## Table of formation energy, density and mean nearest-neighbour distance for crystals of three elements

The table lists the formation energy, density and mean nearest-neighbour distance of 8 crystals of three elements, as calculated with r2SCAN in the unnamed code.

```json
[
  {"crystal": "AlB3N4 (P-43m)", "formation energy (eV/atom)": -1.09, "density (g/cm³)": 3.4, "mean nearest-neighbour distance (Å)": 1.638},
  {"crystal": "Na2SeO4 (Fddd)", "formation energy (eV/atom)": -1.49, "density (g/cm³)": 3.3, "mean nearest-neighbour distance (Å)": 1.841},
  {"crystal": "GaAgO2 (I-42d)", "formation energy (eV/atom)": -1.33, "density (g/cm³)": 6.4, "mean nearest-neighbour distance (Å)": 1.978},
  {"crystal": "RuMo3N4 (P-6m2)", "formation energy (eV/atom)": -0.14, "density (g/cm³)": 9.2, "mean nearest-neighbour distance (Å)": 2.112},
  {"crystal": "Hf3TiN4 (P-6m2)", "formation energy (eV/atom)": -1.83, "density (g/cm³)": 11.9, "mean nearest-neighbour distance (Å)": 2.225},
  {"crystal": "Hf2CN (P-3m1)", "formation energy (eV/atom)": -1.38, "density (g/cm³)": 13.1, "mean nearest-neighbour distance (Å)": 2.288},
  {"crystal": "Hg2TeSe (I-42d)", "formation energy (eV/atom)": -0.22, "density (g/cm³)": 7.8, "mean nearest-neighbour distance (Å)": 2.728},
  {"crystal": "InAu6Sn (Fm-3m)", "formation energy (eV/atom)": -0.03, "density (g/cm³)": 15.7, "mean nearest-neighbour distance (Å)": 2.980}
]
```

- Among these crystals, the density of InAu6Sn is the highest, at 15.7 g/cm³. That of Na2SeO4 is the lowest, at 3.3 g/cm³.
- On the whole, a larger mean nearest-neighbour distance goes together with a higher density in this table.
- An exception is found in Hg2TeSe and Hf3TiN4: although the mean nearest-neighbour distance of Hg2TeSe is larger (2.728 Å against 2.225 Å), its density is lower than that of Hf3TiN4 (7.8 g/cm³ against 11.9 g/cm³).